# The distance to the site's neighbours and change in volume per atom of point defects in crystals that contain germanium

The table lists the distance to the site's neighbours and change in volume per atom of 18 point defects in crystals that contain germanium. All values were calculated with r2SCAN in the unnamed plane-wave code.

| crystal | crystal structure | defect | mean distance to neighbours (Å) | change in volume (%) |
|---|---|---|---|---|
| Ge | diamond | 6.25% Li | 2.756 | -0.417 |
| Si6Ge3Sn | Imm2 | Ga-doped, cell of 30 atoms | 2.416 | 0.478 |
| Si3Ge4 | Imm2 | 16.7% As | 2.464 | 1.721 |
| Pt8Si5Ge3 | Pm | Bi-doped, cell of 32 atoms | 2.866 | 2.885 |
| Ti3GeC2 | P6_3/mmc | Sn-doped, cell of 48 atoms | 2.960 | 1.067 |
| Li2CdGeSe4 | I-42m | In-doped, cell of 40 atoms | 2.645 | 0.871 |
| NiPd2PtGe4 | Pm | 25% As | 2.555 | 1.729 |
| Cu2GeSe3 | Imm2 | Sb-doped, cell of 30 atoms | 2.519 | 1.479 |
| MnAlGe | P4/nmm | Hg-doped, cell of 24 atoms | 2.769 | 2.102 |
| SiGe6 | R-3m | P-doped, cell of 42 atoms | 2.394 | 0.052 |
| Ge3N4 | P6_3/m | 5.56% Ag | 2.052 | 1.795 |
| ZnCu2GeSe4 | I-42m | As-doped, cell of 32 atoms | 2.369 | -0.157 |
| ThNi2Ge2 | I4/mmm | 10% Sb, +0.75% biaxial strain in the (001) plane | 2.609 | 1.363 |
| GeS2 | Fdd2 | Se-doped, cell of 36 atoms | 2.356 | 0.717 |
| Ni2Pt2Si3Ge | P4mm | Sb-doped, −2% biaxial strain in the (001) plane, cell of 32 atoms | 2.720 | 1.639 |
| BaGeB2O6 | R-3 | P-doped, cell of 40 atoms | 1.884 | 3.850 |
| GeO2 | P3_121 | 16.7% Ni | 1.792 | 0.232 |
| CdAg2GeTe2Se2 | C2 | Zn-doped, cell of 32 atoms | 2.579 | 0.047 |

At the top of the range in distance to the site's neighbours stands Sn-doped Ti3GeC2, with 2.960 Å. At the bottom stands GeO2 with 16.7% Ni, with 1.792 Å. For these crystals, the change in volume per atom and the distance to the site's neighbours appear unrelated.